This table covers 8 crystals that contain hafnium. Their band gap and mean nearest-neighbour distance were calculated with PBE using GPAW.

```
crystal,structure,band gap (eV),mean nearest-neighbour distance (Å)
Zr2HfGeO8,P-4m2,0.97,2.02
HfGe2N4,spinel,2.29,2.05
Zr3HfO8,Pmmm,3.33,2.21
Hf3SnO8,P4/mmm,1.66,2.21
Hf2Nb4B5,C2,0.00,2.28
HfTiSi4,F222,0.00,2.60
LiHfGa,P-6m2,0.00,2.69
Hf2Ge,I4/mcm,0.00,2.78
```

Averaged over the 3 crystals that contain oxygen, the band gap is 1.99 eV, against 0.46 eV for the rest. In most cases, a crystal whose mean nearest-neighbour distance is larger has a smaller band gap. Zr3HfO8 runs against this tendency: its mean nearest-neighbour distance of 2.21 Å is larger than that of Zr2HfGeO8 (2.02 Å), yet its band gap, 3.33 eV, is larger than the 0.97 eV of Zr2HfGeO8. Usually, PBE gives band gaps smaller than those measured.